For 7 crystals of space group Pmc2_1 that contain silicon, the longitudinal speed of sound, minimum optical phonon frequency, lattice parameter c and density were calculated at the PBEsol level using VASP. The results are collected in the following table.

| crystal | longitudinal speed of sound (km/s) | min. optical phonon at Γ (cm⁻¹) | c (Å) | density (g/cm³) |
|---|---|---|---|---|
| PtIrSi2 | 5.3 | 64 | 5.44 | 12.701 |
| NiPtSiGe | 5.1 | 92 | 5.41 | 10.492 |
| PdPtSi2 | 5.3 | 56 | 5.54 | 10.087 |
| CoPtSi2 | 5.9 | 93 | 5.27 | 9.862 |
| ZrIr2MoSi2 | 5.9 | 89 | 6.39 | 11.703 |
| NiRuSi2 | 7.2 | 137 | 5.54 | 7.129 |
| TiSiO4 | 4.7 | 37 | 5.23 | 2.067 |

- The minimum optical phonon frequency ranges from 37 cm⁻¹ for TiSiO4 to 137 cm⁻¹ for NiRuSi2.
- A higher minimum optical phonon frequency mostly goes with a higher longitudinal speed of sound in this table.
- Compare NiPtSiGe and PtIrSi2: the minimum optical phonon frequency is 92 cm⁻¹ for NiPtSiGe and 64 cm⁻¹ for PtIrSi2, so NiPtSiGe has the higher minimum optical phonon frequency. Its longitudinal speed of sound, however, is lower: 5.1 km/s against 5.3 km/s.